Formation energy, mean nearest-neighbour distance and density across crystals of space group Immm that contain sulfur

For 14 crystals of space group Immm that contain sulfur, the formation energy, mean nearest-neighbour distance and density were calculated with r2SCAN, using VASP. The results are collected in the table that follows. Mean atomic masses follow from the chemical formulas and are therefore not computed quantities.

| crystal | formation energy (eV/atom) | mean atomic mass (u) | mean nearest-neighbour distance (Å) | density (g/cm³) |
|---|---|---|---|---|
| Mg5Zn2S7 | -1.39 | 34.1 | 2.565 | 3.3 |
| Sr2CuS2O | -1.83 | 53.2 | 2.368 | 4.3 |
| CrGe2SeS2 | -0.33 | 56.7 | 2.633 | 4.9 |
| MgCd2S3 | -1.02 | 57.6 | 2.662 | 4.9 |
| GaIn2S3 | -0.50 | 65.9 | 2.714 | 5.1 |
| CrGe2Se2S | -0.30 | 64.5 | 2.644 | 5.3 |
| Sn5Se4S | -0.40 | 94.1 | 2.971 | 5.9 |
| Zn3Se2S | -0.57 | 64.4 | 2.573 | 6.0 |
| Cd3Se2S | -0.66 | 87.9 | 2.776 | 6.6 |
| Ag3SF2 | -0.86 | 65.6 | 2.383 | 6.9 |
| Ag3H2S | 0.20 | 59.6 | 2.081 | 6.9 |
| SnPb4S5 | -0.62 | 110.8 | 2.955 | 7.0 |
| Pb3Se2S | -0.67 | 135.3 | 3.021 | 7.9 |
| Ag8S | 0.14 | 99.4 | 2.555 | 8.5 |

Among these crystals, Ag8S has the highest density, at 8.5 g/cm³, and Mg5Zn2S7 the lowest, at 3.3 g/cm³. Crystals with a higher mean atomic mass tend, on the whole, to have a higher density as well.

The trend fails for GaIn2S3 against Ag3H2S: GaIn2S3 leads in mean atomic mass (65.9 u against 59.6 u), but its density is lower (5.1 g/cm³ against 6.9 g/cm³). Although the atoms of GaIn2S3 are heavier, it is the less dense of the two because they take up more room, with a volume per atom of 21.311 Å³ against 14.253 Å³ for Ag3H2S.